**Results for point defects in crystals that contain oxygen: maximum gap near the Fermi level and maximum atomic spin moment**

The table that follows gives calculated values of maximum gap near the Fermi level and maximum atomic spin moment for 9 point defects in crystals that contain oxygen. All calculations were run in VASP 6.6.1 with SCAN+rVV10. For the structures themselves, a prior relaxation with r2SCAN was used.

```
crystal    crystal structure                               defect  max. gap near the Fermi level (eV)  max. spin moment of an atom (μB)
InAgO2                  R-3m           Zn-doped, cell of 28 atoms                                0.73                              0.09
WO3                   P4/nmm           La-doped, cell of 32 atoms                                1.02                              0.85
GeO2                  rutile           Nb-doped, cell of 24 atoms                                1.93                              0.75
Ag2SO3                P2_1/c           Bi-doped, cell of 48 atoms                                2.02                              0.15
SiO2                P4_2/mnm            P-doped, cell of 24 atoms                                2.70                              0.36
ZrO2                P4_2/nmc                             12.5% Ag                                3.17                              0.30
CaCdC2O6                 R-3           Ag-doped, cell of 40 atoms                                3.36                              0.42
Ba2LaNbO6               I4/m  Ba-on-La antisite, cell of 40 atoms                                3.59                              0.14
Y2Si2O7               P2_1/m           Bi-doped, cell of 44 atoms                                3.62                              0.23
```

The maximum gap near the Fermi level ranges from 0.73 eV for Zn-doped InAgO2 to 3.62 eV for Bi-doped Y2Si2O7. Across these crystals, maximum gap near the Fermi level and maximum atomic spin moment appear to vary independently of one another.